The table below lists minimum direct gaps for 12 crystals of space group P3m1 that contain nitrogen, calculated with PBE0@PBE in GPAW. The structures used were those relaxed previously with PBEsol, a separate method. The mean atomic mass in the table is not a result of the calculations. It follows directly from the chemical formula.

```
crystal     mean atomic mass (u)  minimum direct gap (eV)
AlBN2                       16.5                    7.189
AlB5N6                      13.8                    6.804
Al2GaN3                     27.6                    4.971
Al4GaInN6                   31.4                    3.283
Y2GaN3                      48.3                    3.038
Al2InN3                     35.1                    2.967
Al2GaInN4                   36.8                    2.728
AlGa3In2N6                  45.8                    2.474
Lu2AsN                     109.7                    2.312
MgGeN2                      31.2                    2.139
YGaIn2N4                    55.5                    1.889
AlIn4BN6                    48.4                    1.734
```

A higher mean atomic mass mostly goes together with a smaller minimum direct gap in this table. Compared with MgGeN2, Y2GaN3 has a higher mean atomic mass, 48.3 u against 31.2 u. Its minimum direct gap, however, is larger: 3.038 eV against 2.139 eV. Averaged over the 3 crystals that contain boron, the minimum direct gap is 5.242 eV, against 2.867 eV for the remaining crystals.